## A table of crystals that contain zinc: longitudinal speed of sound, Poisson's ratio and elastic constant C13

What follows is a set of 9 crystals that contain zinc, with the longitudinal speed of sound, Poisson's ratio and elastic constant C13 of each worked out by calculation with SevenNet-0+D3(BJ) in SevenNet.

| crystal | longitudinal speed of sound (km/s) | Poisson's ratio | C13 (GPa) |
|---|---|---|---|
| MgZnCd2S4 (P3m1) | 4.61 | 0.36 | 43.69 |
| Zn2Cd2SeS3 (R3m) | 4.25 | 0.38 | 46.49 |
| MgZnCd2Se4 (P3m1) | 3.68 | 0.38 | 36.30 |
| MgZnCd2O4 (P3m1) | 5.07 | 0.39 | 88.57 |
| Zn2GeSnO6 (R3) | 5.77 | 0.39 | 97.40 |
| MgZnSi2O6 (R3) | 8.15 | 0.27 | 63.18 |
| ZnGa2SiAs4 (I-42m) | 4.34 | 0.35 | 53.24 |
| MgHf2ZnO6 (R3) | 5.52 | 0.33 | 101.14 |
| ZnCdSiGeO6 (R3) | 6.17 | 0.36 | 87.54 |

No crystal in the table has an elastic constant C13 above that of MgHf2ZnO6, which comes to 101.14 GPa, and none falls below that of MgZnCd2Se4, at 36.30 GPa. Where the elastic constant C13 is higher, the longitudinal speed of sound is usually higher as well. The comparison of MgHf2ZnO6 with MgZnSi2O6 goes against the trend. With 101.14 GPa to 63.18 GPa, MgHf2ZnO6 has the higher elastic constant C13, but with 5.52 km/s to 8.15 km/s, its longitudinal speed of sound is the lower of the two. Where only one element changes, going down a group of the periodic table, the elastic constant C13 drops each time (MgZnCd2O4 88.57 GPa, MgZnCd2S4 43.69 GPa, MgZnCd2Se4 36.30 GPa).